## Calculated values of band gaps for a set of crystals that contain nitrogen

We ran HSE06 calculations in VASP 6.6.1 for 13 crystals that contain nitrogen, and the table shows the resulting band gaps. The geometries going into these calculations come from a prior relaxation with r2SCAN. The mean atomic mass column needs no calculation of its own, since the formula fixes it.

| crystal | structure | mean atomic mass (u) | band gap (eV) |
|---|---|---|---|
| Ba3LiN | P6_3/mmc | 87 | 0.00 |
| AlIn2Sb2N | I-4m2 | 86 | 0.00 |
| La2PN | P4/nmm | 81 | 0.41 |
| In3P2N | I-4m2 | 70 | 0.34 |
| ZnMoN2 | P-3m1 | 47 | 0.00 |
| YSc2InN4 | Cmmm | 44 | 1.84 |
| CaPdBN | P4/nmm | 43 | 0.00 |
| Al2Ga3InN6 | P-4m2 | 38 | 2.69 |
| Ti4CN | Cmmm | 36 | 0.00 |
| YSc3Al2N6 | Pmm2 | 30 | 1.54 |
| Sc3AlN4 | C2/m | 27 | 1.29 |
| Al7InN8 | P-3m1 | 26 | 5.18 |
| CaSiN2 | I-42d | 24 | 5.40 |

As a rule of thumb for this set, the larger the band gap, the lower the mean atomic mass, with some exceptions. An example that goes the other way: the band gap of La2PN (0.41 eV) is larger than that of CaPdBN (0.00 eV), and still La2PN has a higher mean atomic mass, 81 u compared with 43 u.